Results for films that contain palladium: surface energy and mean nearest-neighbour distance

For 9 films that contain palladium, surface energy and mean nearest-neighbour distance were calculated with PET-OMAD-S using UPET. The results are given below.

| crystal | crystal structure | film | surface energy (J/m²) | mean nearest-neighbour distance (Å) |
|---|---|---|---|---|
| PdPt(101) | P4/mmm | 9.0 Å | 1.61 | 2.7173 |
| Ag2Pd3Sn(010) | C2/m | 8.3 Å | 1.31 | 2.7108 |
| AuPdSn2(10-10) | P-3m1 | 7.3 Å | 0.79 | 2.6943 |
| PdIr2(100) | I4/mmm | 4.1 Å | 2.74 | 2.5608 |
| HfPdSi(001) | Pnma | 7.5 Å | 2.36 | 2.5296 |
| PdSbS(001) | P2_13 | 12.5 Å | 0.52 | 2.4749 |
| PdPtAs4(100) | P-1 | 12.6 Å | 1.19 | 2.4219 |
| NiPdGe(100) | P4/nmm | 3.6 Å | 1.63 | 2.4113 |
| PdSeS(010) | Pca2_1 | 17.1 Å | 0.81 | 2.2725 |

The values of surface energy and mean nearest-neighbour distance in the table are not related in a clear way.